For 10 crystals that contain selenium, we calculated Young's modulus and bulk modulus with Stillinger-Weber in LAMMPS 22 Jul 2025. The results are in the table. The mean atomic mass is not a calculated result. It follows from the formula.

| crystal | structure | Young's modulus (GPa) | mean atomic mass (u) | bulk modulus (GPa) |
|---|---|---|---|---|
| Zn6Te2SeS3 | Pmm2 | 83.5 | 68.6 | 88 |
| Zn4TeSe2S | P1 | 88.6 | 72.4 | 79 |
| Zn3CdTeSe2S | Cm | 83.2 | 78.3 | 69 |
| Zn3CdSe4 | P-43m | 79.7 | 78.1 | 67 |
| Zn3Cd3Te2Se3S | Cm | 78.2 | 88.1 | 62 |
| Zn2CdHgSe4 | Pm | 68.6 | 95.0 | 60 |
| Zn4Cd8Te4Se3S5 | P1 | 77.7 | 86.2 | 60 |
| ZnCd2HgSe4 | Cm | 71.7 | 100.8 | 57 |
| Hg4Se3S | P-4m2 | 53.5 | 133.9 | 55 |
| Cd8Te6SeS | F-43m | 58.2 | 111.0 | 46 |

Crystals with a higher Young's modulus mostly have a higher bulk modulus as well. Zn4TeSe2S is an exception. Its Young's modulus is higher than that of Zn6Te2SeS3 (88.6 GPa against 83.5 GPa), but its bulk modulus is lower (79 GPa against 88 GPa). Of the crystals, 7 contain cadmium. Their mean bulk modulus is 60 GPa, against 74 GPa for the others. The bulk modulus is highest for Zn6Te2SeS3, with 88 GPa, and lowest for Cd8Te6SeS, with 46 GPa. With 83.5 GPa and 83.2 GPa, Zn6Te2SeS3 and Zn3CdTeSe2S are nearly equal in Young's modulus. Their bulk modulus is not: 88 GPa versus 69 GPa.